# Mean nearest-neighbour distance and longitudinal speed of sound across crystals of space group P31m

The table lists the mean nearest-neighbour distance and longitudinal speed of sound of 7 crystals of space group P31m, calculated with PBEsol in the unnamed code.

| crystal | mean nearest-neighbour distance (Å) | longitudinal speed of sound (km/s) |
|---|---|---|
| B6AsN5 | 1.623 | 12.8 |
| Al6AsN5 | 1.939 | 9.0 |
| Ga6AsN5 | 1.991 | 6.7 |
| In6AsN5 | 2.193 | 5.1 |
| Cd5HgSeS5 | 2.532 | 3.9 |
| Mg2ZnCd3Te6 | 2.731 | 3.4 |
| LiAl3Ag2Te6 | 2.734 | 3.6 |

A larger mean nearest-neighbour distance usually goes with a lower longitudinal speed of sound in this set. The trend fails for LiAl3Ag2Te6 against Mg2ZnCd3Te6: LiAl3Ag2Te6 leads in mean nearest-neighbour distance (2.734 Å against 2.731 Å), but its longitudinal speed of sound is higher (3.6 km/s against 3.4 km/s). Averaged over the 4 crystals that contain nitrogen, the longitudinal speed of sound is 8.4 km/s. The other crystals average 3.6 km/s.